The table below lists defect formation energy, outward shift of the neighbours and maximum shift of a host atom for 8 point defects in crystals that contain indium, all calculated with PBEsol in VASP 6.6.1.

```
crystal	crystal structure	defect	defect formation energy (eV)	mean outward shift of neighbours (Å)	max. shift of a host atom (Å)
AlInCdO4	R3m	In-on-Al antisite, cell of 28 atoms	3.7	0.186	0.32
Ga3InN4	P3m1	Ga vacancy (site 3 of 3), cell of 31 atoms	7.0	0.208	0.21
In4SbP3	P-43m	Sb-on-P antisite, cell of 32 atoms	0.3	0.201	0.20
Sc2AlIn2N5	R3m	Al vacancy, cell of 39 atoms	7.4	0.146	0.18
In3SbAs2	Cm	As-on-Sb antisite (site 2 of 2), cell of 24 atoms	-0.3	-0.117	0.17
InBi2SbTe6	–	Sb-on-Bi antisite (site 1 of 2), sheet, cell of 20 atoms	0.2	-0.052	0.08
In6As5P	Cm	P-on-As antisite (site 1 of 5), cell of 24 atoms	0.0	-0.059	0.08
Ga2In2As3P	R3m	As-on-In antisite (next to 4 As), cell of 32 atoms	1.5	-0.011	0.04
```

The Ga vacancy in Ga3InN4 has the largest outward shift of the neighbours here (0.208 Å), and the As-on-Sb antisite in In3SbAs2 the smallest (-0.117 Å). Crystals with a larger outward shift of the neighbours mostly have a higher defect formation energy as well, though not in every case. Against the tendency, the Sb-on-P antisite in In4SbP3 and the Al vacancy in Sc2AlIn2N5 stand the other way round in defect formation energy: the Sb-on-P antisite in In4SbP3 has the larger outward shift of the neighbours (0.201 Å vs. 0.146 Å), but a defect formation energy of 0.3 eV, which is lower than 7.4 eV.

Each defect is neutral, and the energies assume atoms are exchanged with the pure elements.